## The lattice parameter a and band gap of crystals of space group Imma that contain oxygen

Using LDA in VASP, we calculated the lattice parameter a and band gap of 18 crystals of space group Imma that contain oxygen, and the results are collected in the table below. The mean atomic mass is given by the formula of each crystal, not by the calculations.

```
crystal	a (Å)	band gap (eV)	mean atomic mass (u)
LiAlH2CO5	5.504	5.1	13
NaAlH2CO5	5.531	5.1	14
MgSi2O4	5.266	1.3	21
AlAgH2CO5	5.666	2.4	23
ScAlMgO4	5.809	4.2	23
ScZnAlO4	5.789	3.5	29
MgZnO2	5.939	2.0	30
RbVCrO6	6.798	0.7	32
RbVMnO6	6.734	0.0	32
RbVFeO6	6.704	0.0	32
RbVNiO6	6.565	0.0	32
MgGe2O4	5.622	1.1	33
Mg2PtO4	5.868	1.0	44
MgSn2O4	6.212	0.7	47
LaFeO3	5.321	0.0	49
MgCdPbO4	6.249	0.0	58
BaSrO2	7.478	1.9	64
BaPbO3	5.985	0.3	79
```

- Where only one element changes, going down a group of the periodic table, the band gap drops each time (MgSi2O4 1.3 eV, MgGe2O4 1.1 eV, MgSn2O4 0.7 eV).
- As a loose trend, the band gap is smaller in those crystals whose mean atomic mass is higher.
- The trend is not without exceptions. The mean atomic mass of BaSrO2 is higher than that of RbVMnO6, 64 u compared with 32 u, but the band gap of BaSrO2 is larger: 1.9 eV against 0.0 eV.
- The 5 crystals that contain aluminium have a mean band gap of 4.1 eV, against 0.7 eV for the rest.

As a rule, LDA gives band gaps that are smaller than the measured ones.